The table lists 8 point defects in crystals that contain potassium with their defect formation energy and maximum shift of a host atom. We calculate all values with PET-MAD-S 1.6 in UPET 0.3.1.

```
crystal,crystal structure,defect,defect formation energy (eV),max. shift of a host atom (Å)
KLaZnH6,P3m1,"Zn vacancy, cell of 53 atoms",2.53,0.30
KInP2S7,C2,"S vacancy (site 2 of 4), cell of 32 atoms",1.25,0.83
KCu4S3,P4/mmm,"S interstitial, cell of 33 atoms",1.24,0.97
KGa2In2,I4/mmm,"K-on-In antisite, cell of 25 atoms",1.15,0.30
KAgMo2C2,P-6m2,"C vacancy, cell of 23 atoms",1.12,0.16
K2Ag2TeSe,P4mm,"K interstitial, cell of 25 atoms",0.71,0.40
KYPt2P2,Pmm2,"H interstitial, cell of 25 atoms",0.40,0.22
KAu4Sn2,I4/mcm,"K interstitial, cell of 29 atoms",0.22,0.69
```

The C vacancy in KAgMo2C2 shows the smallest maximum shift of a host atom, 0.16 Å. The S interstitial in KCu4S3 shows the largest, 0.97 Å. In this table the maximum shift of a host atom and the defect formation energy show no clear relation.